This table reports calculated net spin moments per atom for 11 crystals that contain oxygen. The calculations used WC in Quantum ESPRESSO. Before these calculations, all structures were relaxed with PBE. The mean atomic mass requires no calculation, since it is fixed by the chemical formula.

```
crystal             mean atomic mass (u)  net moment per atom (μB)
MgMnO2 (P3m1)                      27.81                      1.25
SrMnO3 (P6_3/mmc)                  38.11                      0.60
Li2V3MnO8 (R3m)                    24.97                      0.57
AlFeBi2O6 (R3)                     59.68                      0.50
VWO4 (Pc)                          49.80                      0.19
Sr2TiRuO6 (P4/mbm)                 42.02                      0.15
La2RuBiO6 (R3)                     68.39                      0.10
ZrHf2VO8 (Pmm2)                    52.26                      0.08
Sr2TiRuO6 (I4/m)                   42.02                      0.00
MnHgPb2O4 (P4/mmm)                 91.74                      0.00
Ba2MnHgO4 (P4/mmm)                 74.27                      0.00
```

In most cases, the net spin moment per atom is smaller where the mean atomic mass is higher. The tendency does not hold for AlFeBi2O6 relative to Sr2TiRuO6 (I4/m): with 59.68 u against 42.02 u, AlFeBi2O6 has the higher mean atomic mass, but its net spin moment per atom of 0.50 μB is larger than that of Sr2TiRuO6 (I4/m), 0.00 μB.